In the table below are the work function, surface energy and density of states near the Fermi level of 8 films with (101) faces. These values were not taken from elsewhere but calculated by us with PBE in SIESTA 5.4.2.

| crystal | crystal structure | film | work function (eV) | surface energy (J/m²) | DOS within 0.2 eV of the Fermi level (states/eV per atom) |
|---|---|---|---|---|---|
| ZnIn2(101) | I4/mcm | 10.9 Å | 3.8 | 0.6 | 0.49 |
| CuO(101) | P4_2/mmc | 12.6 Å | 5.6 | 0.8 | 0.60 |
| NiRuSi4(101) | P4/mmm | 9.6 Å | 4.9 | 1.3 | 0.50 |
| Al2Cu(101) | I4/mcm | 3.8 Å | 4.2 | 1.3 | 0.49 |
| ZnPd(101) | P4/mmm | 13.3 Å | 4.4 | 1.4 | 0.28 |
| AuPt(101) | P4/mmm | 9.1 Å | 5.0 | 1.6 | 1.00 |
| TaSi2(101) | I4/mmm | 9.1 Å | 4.7 | 2.2 | 0.51 |
| FeNi(101) | P4/mmm | 12.4 Å | 4.6 | 2.5 | 0.80 |

The density of states near the Fermi level ranges from 0.28 states/eV per atom for ZnPd(101) up to 1.00 states/eV per atom for AuPt(101). On the whole, crystals with a larger work function also tend to have a higher density of states near the Fermi level, although the trend is not without exceptions. Against this trend, NiRuSi4(101) combines a larger work function than FeNi(101) (4.9 eV versus 4.6 eV) with a density of states near the Fermi level that is lower (0.50 states/eV per atom versus 0.80 states/eV per atom).